## Crystals of space group Pmn2_1: calculated minimum direct gap and density

The minimum direct gap and density given below for 8 crystals of space group Pmn2_1 come from calculations with r2SCAN in the unnamed code.

<table>
<tr><th>crystal</th><th>minimum direct gap (eV)</th><th>density (g/cm³)</th></tr>
<tr><td>OsTeSe</td><td>1.198</td><td>10.510</td></tr>
<tr><td>ZnCdO2</td><td>0.526</td><td>6.344</td></tr>
<tr><td>TaVO5</td><td>2.200</td><td>5.714</td></tr>
<tr><td>CaPbH4</td><td>1.762</td><td>5.341</td></tr>
<tr><td>InAlSb2</td><td>0.815</td><td>4.977</td></tr>
<tr><td>ZnBeSe2</td><td>2.911</td><td>4.867</td></tr>
<tr><td>CdSO4</td><td>4.305</td><td>4.712</td></tr>
<tr><td>YTaO4</td><td>5.121</td><td>4.218</td></tr>
</table>

- The density and the minimum direct gap broadly move in opposite directions: a higher density usually comes with a smaller minimum direct gap.
- TaVO5 and InAlSb2 go against this tendency: with a density of 5.714 g/cm³, TaVO5 exceeds InAlSb2 (4.977 g/cm³) in this respect, yet its minimum direct gap, 2.200 eV, is larger than that of InAlSb2, 0.815 eV.
- Of all the crystals listed, OsTeSe has the highest density (10.510 g/cm³) and YTaO4 the lowest (4.218 g/cm³).